For 17 crystals that contain germanium, the extinction coefficient at 589 nm and extinction coefficient at 193 nm given below were calculated with r2SCAN (shifted to the HSE06 gap) using VASP. The mean atomic mass follows directly from the composition and is not a result of the calculations.

\begin{tabular}{lrrrr}
\hline
crystal & structure & extinction coefficient at 589 nm & mean atomic mass (u) & extinction coefficient at 193 nm \\
\hline
Ge3Te2Se & I4/mmm & 6.726 & 92 & 1.264 \\
Mg2Ag4GeSnSe8 & C2 & 0.283 & 81 & 1.341 \\
MgAg2GeSe4 & I-4 & 0.258 & 79 & 1.290 \\
Cu2HgGeTeS3 & Cm & 0.606 & 78 & 1.726 \\
Mo3SiGe5 & C2 & 2.862 & 75 & 3.587 \\
ZnCu2GeSe4 & I-42m & 0.892 & 73 & 1.648 \\
Mo3Si4Ge2 & C2 & 2.121 & 61 & 3.626 \\
Cu2GeS3 & Cc & 0.912 & 49 & 1.573 \\
ZnCu2GeS4 & I-42m & 0.176 & 49 & 1.436 \\
ZnCu2GeS4 & I-4 & 0.129 & 49 & 1.299 \\
MgGeP2 & I-42d & 0.000 & 40 & 2.563 \\
ZnGeO3 & R-3 & 0.000 & 37 & 0.251 \\
ZnGeO3 & R3c & 0.000 & 37 & 0.287 \\
Sr2SiGeO6 & Pmma & 0.000 & 37 & 0.132 \\
Sr2SiGeO6 & P4/mmm & 0.000 & 37 & 0.184 \\
Ge2PN3 & P2\_1 & 0.000 & 36 & 1.728 \\
Li8GeSnO8 & Amm2 & 0.000 & 21 & 0.385 \\
\hline
\end{tabular}

Crystals with a higher mean atomic mass generally have a higher extinction coefficient at 589 nm. Although the mean atomic mass of Mg2Ag4GeSnSe8 is higher than that of Mo3Si4Ge2 (81 u against 61 u), its extinction coefficient at 589 nm is lower (0.283 against 2.121). Averaged over the 4 crystals that contain selenium, the extinction coefficient at 589 nm is 2.040, compared with 0.524 for the rest.

Calculations of this kind do not show whether all of these crystals can be made, and some exist only on paper.